# Exercise: outward shift of the neighbours, maximum shift of a host atom, defect formation energy and density of states near the Fermi level across titanium vacancies

In this exercise we work with 11 titanium vacancies, whose outward shift of the neighbours, maximum shift of a host atom, defect formation energy and density of states near the Fermi level were computed at the PBE+D3(BJ) level in VASP.

```
crystal    crystal structure                                                                defect  mean outward shift of neighbours (Å)  max. shift of a host atom (Å)  defect formation energy (eV)  DOS within 0.4 eV of the Fermi level (states/eV per atom)
TiMoSe3S                P3m1                           Ti vacancy (next to 6 Se), cell of 35 atoms                                 −0.15                          0.203                           4.8                                                      0.303
TiSnSeS3                  Pm                                          Ti vacancy, cell of 23 atoms                                 −0.15                          0.753                           4.6                                                      0.273
HfTi4Se10              P-3m1                            Ti vacancy (site 2 of 2), cell of 44 atoms                                 −0.11                          0.135                           5.9                                                      0.406
Ti3TaSe8               P-3m1                            Ti vacancy (site 1 of 2), cell of 35 atoms                                 −0.09                          0.126                           5.8                                                      0.498
TiTeSe                 P-3m1  Ti vacancy, +1% biaxial strain in the (0001) plane, cell of 23 atoms                                 −0.08                          0.191                           3.6                                                      0.621
TiPtSe4                P-3m1                                          Ti vacancy, cell of 23 atoms                                 −0.02                          0.080                           5.1                                                      0.386
HfTiPtSe6               P3m1                                          Ti vacancy, cell of 35 atoms                                 −0.02                          0.180                           5.2                                                      0.301
TiPt2Se6               P-3m1                                          Ti vacancy, cell of 35 atoms                                 −0.02                          0.143                           4.8                                                      0.298
TiSeS                  P-3m1                            Ti vacancy (next to 6 S), cell of 23 atoms                                  0.01                          0.065                           7.3                                                      0.461
TiS2               CdI2 type                                          Ti vacancy, cell of 26 atoms                                  0.04                          0.057                           3.1                                                      0.367
ZrTiSe2S2              P-3m1                                          Ti vacancy, cell of 23 atoms                                  0.05                          0.108                           7.2                                                      0.452
```

As a rule, though not without exceptions, a larger maximum shift of a host atom goes with a smaller outward shift of the neighbours in this table. Against the tendency, the Ti vacancy in HfTiPtSe6 combines a larger maximum shift of a host atom than the Ti vacancy in Ti3TaSe8 (0.180 Å against 0.126 Å) with an outward shift of the neighbours that is larger (−0.02 Å against −0.09 Å). Here the defects carry no charge, and the energies assume atoms are exchanged with the pure elements.